## Calculated change in volume per atom and distance to the site's neighbours for silver-doped crystals

The table lists the change in volume per atom and distance to the site's neighbours of 7 silver-doped crystals. All values were calculated with PET-OMat-S in UPET.

```
crystal    crystal structure                                                               defect  change in volume (%)  mean distance to neighbours (Å)
CdS                rock salt                                           Ag-doped, cell of 32 atoms                −0.175                             2.78
Ga2CdGeN4                I-4  Ag-doped, +1.5% biaxial strain in the (001) plane, cell of 32 atoms                −0.108                             2.25
Au                       fcc                                           Ag-doped, cell of 27 atoms                −0.027                             2.93
CoRh                    R-3m                                           Ag-doped, cell of 32 atoms                 0.946                             2.68
CaSO4                   Cmcm                                           Ag-doped, cell of 48 atoms                 1.247                             2.61
ZnO              zinc blende                                           Ag-doped, cell of 32 atoms                 1.845                             2.27
RuSb2                   Pnnm                                           Ag-doped, cell of 24 atoms                 2.212                             2.78
```

Of all entries, Ag-doped RuSb2 has the largest change in volume per atom: 2.212 %. At the other end is Ag-doped CdS, with −0.175 %. In this table the distance to the site's neighbours and the change in volume per atom show no clear relation. Ag-doped Ga2CdGeN4 and Ag-doped ZnO have nearly the same distance to the site's neighbours: 2.25 Å and 2.27 Å. Their change in volume per atom differs clearly: −0.108 % and 1.845 %.